Elemental crystals and their density of states near the Fermi level and Fermi velocity

This update covers 13 elemental crystals, with the density of states near the Fermi level and Fermi velocity of each calculated with WC in Elk. For the geometry, we relied on structures relaxed earlier with r2SCAN.

```
crystal,structure,DOS within 0.2 eV of the Fermi level (states/eV per atom),mean Fermi velocity (×10⁵ m/s)
Ti,fcc,1.74,3.378
Ir,hcp,1.18,5.321
Ti,hcp,1.17,2.627
K,bcc,0.75,8.427
Mo,bcc,0.63,7.852
Sn,Pm-3m,0.59,13.203
Bi,Pm-3m,0.55,16.670
Ge,Pm-3m,0.47,14.189
Na,bcc,0.47,10.583
Si,I4_1/amd,0.35,12.544
Au,hcp,0.31,12.598
Ag,hcp,0.29,12.913
Ag,fcc,0.27,14.021
```

The Fermi velocity is highest for Bi and lowest for Ti (hcp), with values of 16.670 ×10⁵ m/s and 2.627 ×10⁵ m/s. As a rough rule here, the higher the Fermi velocity, the lower the density of states near the Fermi level. The trend does not hold for Bi compared with Au. With 16.670 ×10⁵ m/s against 12.598 ×10⁵ m/s, Bi has the higher Fermi velocity, but its density of states near the Fermi level of 0.55 states/eV per atom is higher than that of Au, which is 0.31 states/eV per atom.